# Results for crystals that contain tellurium: degree of spin polarisation near the Fermi level, density of states near the Fermi level and maximum atomic spin moment

Below you find the degree of spin polarisation near the Fermi level, density of states near the Fermi level and maximum atomic spin moment for 7 crystals that contain tellurium. The numbers are calculated values. We used PBEsol in CP2K. The geometry of each crystal was relaxed earlier, using rev-vdW-DF2. No calculation is behind the mean atomic mass. You can read it off the formula.

| crystal | degree of spin polarisation (%) | DOS within 0.2 eV of the Fermi level (states/eV per atom) | mean atomic mass (u) | max. spin moment of an atom (μB) |
|---|---|---|---|---|
| NbVTe2Se2 (P-6m2) | 0.42 | 0.7 | 93 | 1.237 |
| VReTe2Se2 (P-6m2) | 26.68 | 0.6 | 108 | 1.053 |
| VSnBiTe4 (R3m) | 85.89 | 0.5 | 127 | 2.691 |
| Cr2TeBr2O (Pmm2) | 90.27 | 0.5 | 68 | 4.105 |
| VWTeSe3 (P3m1) | 46.02 | 0.3 | 100 | 1.160 |
| VPtTe2Se2 (P-6m2) | 23.51 | 0.7 | 110 | 0.866 |
| VReTe2S2 (P-6m2) | 23.39 | 0.7 | 93 | 0.950 |

Crystals with a higher density of states near the Fermi level tend to have a lower degree of spin polarisation near the Fermi level. The tendency does not always hold. For Cr2TeBr2O the density of states near the Fermi level is 0.5 states/eV per atom, for VWTeSe3 it is 0.3 states/eV per atom. The degree of spin polarisation near the Fermi level of Cr2TeBr2O is 90.27 %, which is higher than the 46.02 % of VWTeSe3. Among the crystals that contain selenium, 4 in all, the mean degree of spin polarisation near the Fermi level is 24.16 %. Among the others it is 66.52 %. Keep in mind that these calculations do not show whether every crystal here can be made. Some of them exist only on paper.